The entries in the table are the surface energy, work function, mean nearest-neighbour distance and density of states near the Fermi level of 10 films with (0001) faces, computed with PBEsol in GPAW.

```
crystal,crystal structure,film,surface energy (J/m²),work function (eV),mean nearest-neighbour distance (Å),DOS within 0.2 eV of the Fermi level (states/eV per atom)
CoNi2(0001),CdI2 type,6.0 Å,2.188,4.982,2.4249,1.4
Ti(0001),hcp,20.9 Å,2.164,4.519,2.7843,1.3
Zr(0001),hcp,12.8 Å,1.754,4.315,3.0519,1.3
Pd(0001),P6_3/mmc,11.3 Å,1.625,5.382,2.7357,2.2
Cu(0001),hcp,12.3 Å,1.597,4.957,2.5233,0.3
Al(0001),P6_3/mmc,16.4 Å,0.998,4.148,2.8367,0.5
Li5Sn2(0001),R-3m,13.2 Å,0.840,3.427,2.8020,0.5
CuS(0001),P6_3/mmc,21.6 Å,0.709,3.768,2.1974,0.2
Ge(0001),hcp,12.5 Å,0.616,4.247,2.8962,0.5
Sb(0001),R-3m,14.7 Å,0.291,4.252,2.9141,0.1
```

If the crystals are compared in pairs, the one with the higher density of states near the Fermi level mostly has the higher surface energy too. Pd(0001) and Ti(0001) show that the rule can fail. The density of states near the Fermi level is higher for Pd(0001) (2.2 states/eV per atom) than for Ti(0001) (1.3 states/eV per atom), whereas the surface energy is lower for Pd(0001) (1.625 J/m²) than for Ti(0001) (2.164 J/m²). The highest surface energy in the table belongs to CoNi2(0001) (2.188 J/m²), the lowest to Sb(0001) (0.291 J/m²).